Tabulated lattice parameter a and elastic constant C11 for crystals with the Heusler structure

The following table gives the calculated lattice parameter a and elastic constant C11 of 8 crystals with the Heusler structure. The calculations were carried out with PBEsol in Quantum ESPRESSO 7.5.

```
crystal   a (Å)  C11 (GPa)
Ni2AgSn  6.0845      172.0
VGaNi2   5.7211      211.9
Al2CuRh  5.9354      197.9
YAg2Sn   6.8931       96.3
NaLi2P   6.2049       73.3
NbGaFe2  5.8390      384.2
Al2CoCu  5.7691      203.2
YInAg2   6.8767      108.0
```

The values of the elastic constant C11 extend from 73.3 GPa, obtained for NaLi2P, up to 384.2 GPa, obtained for NbGaFe2. In general, a larger lattice parameter a is accompanied by a lower elastic constant C11, although the relation is not strict. The tendency does not hold for YAg2Sn and NaLi2P. Here YAg2Sn has the larger lattice parameter a (6.8931 Å, against 6.2049 Å for NaLi2P), but its elastic constant C11, 96.3 GPa, is higher than the 73.3 GPa found for NaLi2P. The mean elastic constant C11 is 125.4 GPa among the 3 crystals that contain silver and 214.1 GPa among the remaining ones.